## Volumes per atom for crystals of space group I4mm

This table holds calculated volumes per atom for 11 crystals of space group I4mm. The method is LDA, and the program is SIESTA. The mean atomic mass is derived from the formula alone.

```
crystal	volume per atom (Å³)	mean atomic mass (u)
Cs2ZrI5Br	37.143	119.05
TaVSe5	35.683	89.54
MgCd4Te2S3	21.887	82.53
KCo2SbAs	19.591	70.73
TaSbO5	18.321	54.67
VWO5	16.160	44.97
Sr3PbO4	16.006	66.76
ZnSnO2	15.681	54.02
CaCdCu2Sn4O8	14.164	55.15
W3MoO12	13.632	52.47
ReW3O12	13.439	58.11
```

The volume per atom is largest for Cs2ZrI5Br, at 37.143 Å³, and smallest for ReW3O12, at 13.439 Å³. A larger volume per atom tends to go with a higher mean atomic mass.

Compare VWO5 with ReW3O12. With 16.160 Å³, VWO5 has the larger volume per atom (against 13.439 Å³), yet its mean atomic mass of 44.97 u is lower than the 58.11 u of ReW3O12. The 7 entries that contain oxygen average 15.343 Å³ in volume per atom, against 28.576 Å³ for all other entries. Volumes from LDA are usually slightly smaller than measured ones, which makes densities slightly too high.